The table below lists the transverse speed of sound and elastic constant C13 of 10 crystals of space group P3m1, all calculated with PBEsol in the unnamed plane-wave code.

| crystal | transverse speed of sound (km/s) | C13 (GPa) |
|---|---|---|
| Hg4TeSe3 | 1.3 | 33.8 |
| In3SbAsP | 2.1 | 31.0 |
| Al3GaIn2Sb6 | 2.2 | 24.6 |
| GaAlSb2 | 2.4 | 25.1 |
| AlGa3In2As6 | 2.5 | 31.0 |
| GaAlAs2 | 3.0 | 32.9 |
| GaAlP2 | 3.8 | 41.4 |
| HfVWC3 | 4.0 | 226.2 |
| GaB2SbP2 | 4.1 | 44.3 |
| ZrTiMo2N4 | 5.0 | 173.5 |

The elastic constant C13 and the transverse speed of sound tend to move together. A higher elastic constant C13 usually comes with a higher transverse speed of sound, but not in every case. The tendency does not always hold. For Hg4TeSe3 the elastic constant C13 is 33.8 GPa, for GaAlSb2 it is 25.1 GPa. The transverse speed of sound of Hg4TeSe3 is 1.3 km/s, which is lower than the 2.4 km/s of GaAlSb2. Averaged over the 3 crystals that contain indium, the transverse speed of sound comes to 2.3 km/s. For the remaining crystals the mean is 3.4 km/s.